Computed surface energy and mean nearest-neighbour distance for films with (11-20) faces that contain oxygen

The table below lists the surface energy and mean nearest-neighbour distance of 12 films with (11-20) faces that contain oxygen. All values were calculated with PET-OMat-S in UPET.

```
crystal          crystal structure   film  surface energy (J/m²)  mean nearest-neighbour distance (Å)
CoPtO2(11-20)                 R-3m  4.2 Å                  1.407                                 1.92
CoPdO2(11-20)                 R-3m  7.2 Å                  1.246                                 1.92
NaFeO2(11-20)                 R-3m  7.6 Å                  1.157                                 2.06
LiNbO3(11-20)                  R3c  7.8 Å                  1.008                                 1.90
LaYO3(11-20)                  P3m1  3.8 Å                  0.885                                 2.17
NaLaO2(11-20)                 R-3m  7.2 Å                  0.876                                 2.28
La3LuO6(11-20)                P3m1  7.7 Å                  0.859                                 2.24
RbLaO2(11-20)                 R-3m  5.6 Å                  0.812                                 2.48
SrMoGeO6(11-20)               P312  7.7 Å                  0.719                                 1.90
ZnCdO2(11-20)                  R3m  5.1 Å                  0.698                                 1.97
TaAgO3(11-20)                 R-3c  5.5 Å                  0.509                                 1.97
InCuO2(11-20)                 P3m1  3.4 Å                  0.448                                 1.97
```

No clear relation between the surface energy and the mean nearest-neighbour distance was evident in this table.